### Change in volume per atom, distance to the site's neighbours, gap between filled and empty levels and maximum atomic spin moment of point defects in crystals that contain tantalum from calculation

The table lists 14 point defects in crystals that contain tantalum with their change in volume per atom, distance to the site's neighbours, gap between filled and empty levels and maximum atomic spin moment, calculated with r2SCAN in the unnamed plane-wave code.

```
crystal    crystal structure                      defect  change in volume (%)  mean distance to neighbours (Å)  gap between filled and empty levels (eV)  max. spin moment of an atom (μB)
ScTaO4                  P2/c  Zr-doped, cell of 24 atoms                   1.2                             2.12                                     0.000                              0.10
Ba2TaAlO6              Fm-3m  Zn-doped, cell of 40 atoms                   1.6                             2.06                                     0.000                              0.12
TaInO4                  P2/c                     3.12% H                   0.5                             2.11                                     0.369                              0.14
LiTaO3                   R3c  Ni-doped, cell of 40 atoms                  -2.2                             1.90                                     0.000                              0.19
TaBiO4                   P-1  Zr-doped, cell of 24 atoms                  -0.4                             2.11                                     0.182                              0.21
Ta3NbN4O4                 Cm  Ti-doped, cell of 48 atoms                  -0.5                             2.03                                     0.000                              0.21
CaTa4O11              P6_322  Hf-doped, cell of 32 atoms                   1.9                             2.07                                     0.547                              0.41
YTaO4                   C2/c  Ba-doped, cell of 24 atoms                   6.4                             2.60                                     0.433                              0.45
Ta2O5                   Pmmn                       5% As                   4.5                             2.41                                     1.016                              0.45
Ca2Ta2O7               Fd-3m   P-doped, cell of 44 atoms                   3.1                             2.38                                     0.488                              0.45
KTaO3       cubic perovskite                     4.17% N                   0.6                             2.02                                     0.000                              0.60
TaNO                    C2/m  Pb-doped, cell of 48 atoms                   1.7                             2.27                                     0.709                              0.60
K2TaSbO6              P4/mmm                     16.7% N                   2.7                             2.04                                     0.000                              0.65
GdTaO4                  C2/c                     6.25% F                   1.0                             2.08                                     0.376                              6.92
```

The gap between filled and empty levels and the distance to the site's neighbours tend to rise together: a larger gap between filled and empty levels usually means a larger distance to the site's neighbours. Hf-doped CaTa4O11 and Zr-doped ScTaO4 go against this tendency: Hf-doped CaTa4O11 has the larger gap between filled and empty levels (0.547 eV against 0.000 eV), yet its distance to the site's neighbours, 2.07 Å, is smaller than that of Zr-doped ScTaO4, 2.12 Å.